Here 13 crystals of four elements are listed with density, formation energy and volume per atom. These values were calculated in the unnamed code with r2SCAN. The mean atomic mass is not a calculated result. It follows from the formula.

```json
[
  {"crystal": "AlInCd2O5", "structure": "P6_3/mmc", "density (g/cm³)": 6.30, "formation energy (eV/atom)": -1.89, "volume per atom (Å³)": 13.090, "mean atomic mass (u)": 49.6},
  {"crystal": "Hf2Ti4C3N3", "structure": "Cm", "density (g/cm³)": 8.19, "formation energy (eV/atom)": -1.52, "volume per atom (Å³)": 10.588, "mean atomic mass (u)": 52.2},
  {"crystal": "ZrTaIr2Si2", "structure": "Pmn2_1", "density (g/cm³)": 12.89, "formation energy (eV/atom)": -1.02, "volume per atom (Å³)": 15.308, "mean atomic mass (u)": 118.8},
  {"crystal": "Al6CoRh2Ru3", "structure": "Cmmm", "density (g/cm³)": 7.80, "formation energy (eV/atom)": -0.85, "volume per atom (Å³)": 12.955, "mean atomic mass (u)": 60.8},
  {"crystal": "ZrZnCu2Se4", "structure": "I-4", "density (g/cm³)": 5.39, "formation energy (eV/atom)": -0.77, "volume per atom (Å³)": 23.096, "mean atomic mass (u)": 74.9},
  {"crystal": "HfWCN", "structure": "P31m", "density (g/cm³)": 14.42, "formation energy (eV/atom)": -0.67, "volume per atom (Å³)": 11.177, "mean atomic mass (u)": 97.1},
  {"crystal": "Al3B3SbN5", "structure": "Amm2", "density (g/cm³)": 3.11, "formation energy (eV/atom)": -0.36, "volume per atom (Å³)": 13.565, "mean atomic mass (u)": 25.4},
  {"crystal": "La2ZnGaNi8", "structure": "P-6m2", "density (g/cm³)": 8.35, "formation energy (eV/atom)": -0.33, "volume per atom (Å³)": 14.630, "mean atomic mass (u)": 73.5},
  {"crystal": "Ga3BP3N", "structure": "Cm", "density (g/cm³)": 4.29, "formation energy (eV/atom)": -0.26, "volume per atom (Å³)": 15.808, "mean atomic mass (u)": 40.9},
  {"crystal": "Cd2Hg2Te3Se", "structure": "Pmmm", "density (g/cm³)": 8.35, "formation energy (eV/atom)": -0.24, "volume per atom (Å³)": 27.028, "mean atomic mass (u)": 136.0},
  {"crystal": "MgCdPb2As4", "structure": "I-4", "density (g/cm³)": 5.97, "formation energy (eV/atom)": -0.17, "volume per atom (Å³)": 29.598, "mean atomic mass (u)": 106.4},
  {"crystal": "NiPtRh2Pb8", "structure": "P422", "density (g/cm³)": 13.07, "formation energy (eV/atom)": -0.07, "volume per atom (Å³)": 22.418, "mean atomic mass (u)": 176.4},
  {"crystal": "Nb2Si3Sn2C3", "structure": "R3m", "density (g/cm³)": 5.80, "formation energy (eV/atom)": 0.36, "volume per atom (Å³)": 15.558, "mean atomic mass (u)": 54.4}
]
```

Crystals with a larger volume per atom mostly have a higher formation energy as well. The rule has exceptions. One exception is ZrTaIr2Si2. Its volume per atom of 15.308 Å³ exceeds the 11.177 Å³ of HfWCN. Its formation energy, -1.02 eV/atom, is nevertheless lower than the -0.67 eV/atom of HfWCN. Averaged over the 3 crystals that contain aluminium, the formation energy is -1.03 eV/atom. Averaged over the others, it is -0.47 eV/atom.